Computed elastic constant C12, elastic constant C44 and minimum optical phonon frequency of crystals of space group R-3

This data set lists the elastic constant C12, elastic constant C44 and minimum optical phonon frequency of 13 crystals of space group R-3, all calculated with MACE-MPA-0 in MACE.

```
crystal,C12 (GPa),C44 (GPa),min. optical phonon at Γ (cm⁻¹)
InAgGe2O6,89.2,0.8,35.91
La2CoNiTe6,60.4,17.3,52.29
La2CoNiSe6,76.1,17.6,64.28
La2CoNiS6,98.4,22.1,81.34
CoMo6Se8,21.0,29.6,-46.11
Na2ReMoO6,77.1,32.5,48.31
Zr8O13,125.6,40.6,76.99
ScGaBi2O6,79.8,40.8,85.81
Sc2AlRuO6,157.1,68.3,185.78
La4Zr3O12,132.6,70.8,58.29
La2AlFeO6,122.7,73.8,33.35
Li2TaSbO6,56.5,112.1,-73.91
Li2TaAsO6,58.6,127.1,-59.50
```

Sc2AlRuO6 has the highest minimum optical phonon frequency in this set, 185.78 cm⁻¹, while Li2TaSbO6 has the lowest, -73.91 cm⁻¹. In most cases, a crystal whose minimum optical phonon frequency is higher also has an elastic constant C12 that is higher, although there are exceptions. Not every pair follows the trend. La2CoNiSe6, whose minimum optical phonon frequency is higher than that of La2AlFeO6 (64.28 cm⁻¹ versus 33.35 cm⁻¹), has an elastic constant C12 of 76.1 GPa, which is lower than the 122.7 GPa found for La2AlFeO6. ScGaBi2O6 and La4Zr3O12 also go against the tendency. Of the two, ScGaBi2O6 has the higher minimum optical phonon frequency (85.81 cm⁻¹ versus 58.29 cm⁻¹), and still its elastic constant C12 is lower, with 79.8 GPa for ScGaBi2O6 against 132.6 GPa for La4Zr3O12.

Where a phonon frequency is listed with a minus sign, the frequency is imaginary. A structure with such a mode is not stable in the form shown here. Some of these crystals exist only on paper, and calculations of this kind do not show which of them can be made.